For 16 crystals that contain bismuth, the elastic constant C33, Poisson's ratio and density given here were obtained from PET-MAD-S 1.6 calculations carried out with UPET 0.3.1. The mean atomic mass is fixed by the formula of each crystal and is therefore not a calculated quantity.

| crystal | C33 (GPa) | mean atomic mass (u) | Poisson's ratio | density (g/cm³) |
|---|---|---|---|---|
| CuAuSnBi (P3m1) | 129.77 | 147.05 | 0.357 | 11.058 |
| LiBi (P4/mmm) | 45.19 | 107.96 | 0.355 | 7.527 |
| La2Pd2Bi (P4/mbm) | 105.61 | 139.93 | 0.328 | 9.094 |
| ZnSiBi2 (R3m) | 70.45 | 127.86 | 0.298 | 6.851 |
| ScAlBiN3 (P3m1) | 374.15 | 53.82 | 0.282 | 7.472 |
| Ga2InBi2As (I-4m2) | 64.54 | 124.52 | 0.274 | 6.719 |
| Al2InBi3 (P3m1) | 82.82 | 132.62 | 0.273 | 6.431 |
| Mg4Bi2O9 (P-3c1) | 238.89 | 43.94 | 0.267 | 6.357 |
| AlGa4Bi5 (I-4) | 62.13 | 135.08 | 0.260 | 6.968 |
| AlGa3Bi2As2 (P3m1) | 114.47 | 100.49 | 0.256 | 6.109 |
| Al2GaBiAs2 (I-4m2) | 91.81 | 80.42 | 0.252 | 5.185 |
| SrHfBiSb (R3m) | 83.29 | 149.21 | 0.243 | 7.991 |
| RbZnBi (P4/nmm) | 24.59 | 119.94 | 0.243 | 6.013 |
| CsZnBi (P4/nmm) | 17.86 | 135.76 | 0.241 | 6.288 |
| SrLaBi (I4/mmm) | 78.85 | 145.17 | 0.240 | 6.640 |
| NaLiVBiO6 (R3) | 46.39 | 38.58 | 0.229 | 5.408 |

In general, a higher Poisson's ratio goes along with a higher density in this set. Al2InBi3 and SrHfBiSb go against this: Al2InBi3 has the higher Poisson's ratio of the two (0.273 against 0.243), yet its density is lower (6.431 g/cm³ against 7.991 g/cm³).

The comparison of AlGa3Bi2As2 with SrLaBi yields an exception too, because the Poisson's ratio of AlGa3Bi2As2 is higher (0.256 against 0.240) and yet its density is lower, 6.109 g/cm³ as opposed to 6.640 g/cm³ for SrLaBi. Similar Poisson's ratios, 0.357 for CuAuSnBi and 0.355 for LiBi, go here with distinctly different densities, 11.058 g/cm³ and 7.527 g/cm³. The Poisson's ratio is highest for CuAuSnBi, at 0.357, and lowest for NaLiVBiO6, at 0.229.